# Selected crystals that contain aluminium and their calculated effective electron mass, effective hole mass and mean nearest-neighbour distance

The table below lists the effective electron mass, effective hole mass and mean nearest-neighbour distance of 15 crystals that contain aluminium. All values were calculated with PBEsol in VASP.

| crystal | electron mass (mₑ) | hole mass (mₑ) | mean nearest-neighbour distance (Å) |
|---|---|---|---|
| LaLuAl2O6 (P-3m1) | 0.382 | 1.9 | 1.941 |
| HfAl2PbO6 (R32) | 0.863 | 1.2 | 1.968 |
| Li3AlGaInO6 (Cm) | 0.443 | 1.2 | 1.997 |
| Sc2AlGa3N6 (P3m1) | 0.415 | 0.7 | 2.124 |
| Al5Ga2N7 (R3m) | 0.397 | 0.7 | 1.899 |
| CaTiAl2O6 (P4/mmm) | 0.855 | 0.6 | 1.948 |
| AlGa2N3 (Immm) | 0.288 | 0.6 | 2.066 |
| YScAl2N4 (Pmm2) | 0.341 | 0.4 | 2.099 |
| ZnAl4As4S (R3m) | 0.160 | 0.3 | 2.402 |
| Al2CdTe2Se2 (Ama2) | 0.210 | 0.3 | 2.508 |
| Al4BAs5 (Imm2) | 0.312 | 0.2 | 2.310 |
| Zn2AlCuTe4 (Ama2) | 0.120 | 0.2 | 2.564 |
| Al6Sb5As (Cm) | 0.129 | 0.2 | 2.602 |
| Al4Sb3As (P-43m) | 0.169 | 0.2 | 2.567 |
| Al2GaIn2As5 (C2) | 0.046 | 0.1 | 2.491 |

- The largest effective electron mass in the table belongs to HfAl2PbO6, with 0.863 mₑ. The smallest effective electron mass is that of Al2GaIn2As5, with 0.046 mₑ.
- Crystals with a larger effective electron mass generally have a larger effective hole mass as well, although the relation is not strict.
- CaTiAl2O6 and LaLuAl2O6 do not follow the tendency. The effective electron mass is 0.855 mₑ for CaTiAl2O6 and 0.382 mₑ for LaLuAl2O6, so larger for CaTiAl2O6, while the effective hole mass of CaTiAl2O6 (0.6 mₑ) is smaller than that of LaLuAl2O6 (1.9 mₑ).
- A comparison of averages gives a mean effective electron mass of 0.636 mₑ for the 4 crystals that contain oxygen, against 0.235 mₑ for all other entries.

Whether each of these crystals can be made is not settled by calculations of this type, and some have so far been described only on paper.